## Mean nearest-neighbour distance, formation energy and lattice parameter c for a set of crystals of space group R-3m that contain gold

Below are mean nearest-neighbour distance, formation energy and lattice parameter c of 9 crystals of space group R-3m that contain gold. They come from PW91 calculations run in SIESTA 5.4.2. Unlike the other columns, the mean atomic mass follows from the formula and was not calculated.

```
crystal     mean nearest-neighbour distance (Å)  mean atomic mass (u)  formation energy (eV/atom)  c (Å)
Cu3Au3Sn2                                 2.771                127.37                      0.0551  22.96
Ni4CuAuSn2                                2.582                 91.59                     -0.0634  21.30
AuPO2                                     2.110                 64.99                     -0.3644  19.17
AuAsO2                                    2.110                 75.97                     -0.4737  19.15
La2AgAu4Pb                                3.024                172.60                     -0.5582  24.96
La2GaAgAu4                                2.925                155.41                     -0.5683  23.82
La2AlAgAu4                                2.856                150.07                     -0.5891  23.59
AuSbO2                                    2.126                 87.68                     -0.6001  18.55
ScAuO2                                    2.091                 68.48                     -2.3646  18.47
```

Where the lattice parameter c is larger, the mean nearest-neighbour distance is usually larger too. One exception involves AuPO2 and AuSbO2. Of the two, AuPO2 has the larger lattice parameter c, 19.17 Å to 18.55 Å. Its mean nearest-neighbour distance, at 2.110 Å, is smaller than the 2.126 Å of AuSbO2. The lattice parameter c decreases steadily along AuPO2 19.17 Å, AuAsO2 19.15 Å, AuSbO2 18.55 Å. Only one element changes, going down its group. Averaged over the 4 crystals that contain oxygen, the lattice parameter c is 18.84 Å. The remaining crystals give 23.33 Å.